Using the unnamed code with PBEsol, we calculated the effective hole mass and mean nearest-neighbour distance of 9 single layers, and the results are collected in the table.

```
crystal     hole mass (mₑ)  mean nearest-neighbour distance (Å)
Sn2SbPCl2             0.15                                 2.43
ZrSeS                 0.17                                 2.59
Hf3TiS8               0.21                                 2.48
Sn2PNCl2              0.25                                 2.23
ZrTiSnSe6             0.29                                 2.59
PtSnSe2S2             0.37                                 2.46
Sn3Se5S               0.39                                 2.66
ScBiSb2Te6            0.69                                 2.94
Sn3ICl5               1.77                                 2.87
```

Across the table, effective hole mass mostly increases along with mean nearest-neighbour distance, so a larger mean nearest-neighbour distance tends to mean a larger effective hole mass. For ZrSeS (mean nearest-neighbour distance 2.59 Å, effective hole mass 0.17 mₑ) and PtSnSe2S2 (mean nearest-neighbour distance 2.46 Å, effective hole mass 0.37 mₑ), the tendency fails: the larger mean nearest-neighbour distance belongs to ZrSeS, yet its effective hole mass is smaller.